# Calculated degree of spin polarisation near the Fermi level, maximum atomic spin moment and Fermi velocity for crystals of three elements

The table below covers 10 crystals of three elements. Its columns give the degree of spin polarisation near the Fermi level, maximum atomic spin moment and Fermi velocity. None of these values was measured. They come from r2SCAN calculations in VASP. The structures used here come from an earlier relaxation with PBE. The mean atomic mass is not a calculated result. It follows from the formula.

| crystal | structure | mean atomic mass (u) | degree of spin polarisation (%) | max. spin moment of an atom (μB) | mean Fermi velocity (×10⁵ m/s) |
|---|---|---|---|---|---|
| Mn2HgGe | Pmmm | 95.8 | 46.82 | 3.6 | 3.94 |
| MnCrSb2 | P-3m1 | 87.6 | 22.96 | 3.7 | 5.68 |
| CdNiSe2 | R3m | 82.3 | 32.45 | 1.2 | 3.54 |
| CoNiRu2 | Pmmm | 79.9 | 9.28 | 1.7 | 3.45 |
| VWN2 | P4/mmm | 65.7 | 9.82 | 1.9 | 3.79 |
| CrFeAs2 | P-3m1 | 64.4 | 44.61 | 3.0 | 2.74 |
| FeCoNi2 | I-4m2 | 58.0 | 68.45 | 3.0 | 2.93 |
| FeCoNi2 | P4mm | 58.0 | 65.27 | 2.9 | 3.67 |
| Fe2CoNi | R3m | 57.3 | 71.29 | 2.8 | 2.85 |
| AlCoCu | half-Heusler | 49.8 | 65.63 | 1.6 | 2.73 |

Compare the degree of spin polarisation near the Fermi level with the mean atomic mass. On the whole, a higher degree of spin polarisation near the Fermi level comes with a lower mean atomic mass. Compare Mn2HgGe with VWN2. The degree of spin polarisation near the Fermi level is 46.82 % for Mn2HgGe and 9.82 % for VWN2. By the tendency, you would expect the opposite of what we find: the mean atomic mass of Mn2HgGe is higher, 95.8 u against 65.7 u. Compare MnCrSb2 with CoNiRu2 as well. For MnCrSb2, the degree of spin polarisation near the Fermi level is higher: 22.96 % against 9.28 %. The mean atomic mass of MnCrSb2 is higher all the same, with 87.6 u against 79.9 u. The mean degree of spin polarisation near the Fermi level is 62.41 % for the 4 crystals that contain iron. It is 31.16 % for all the others.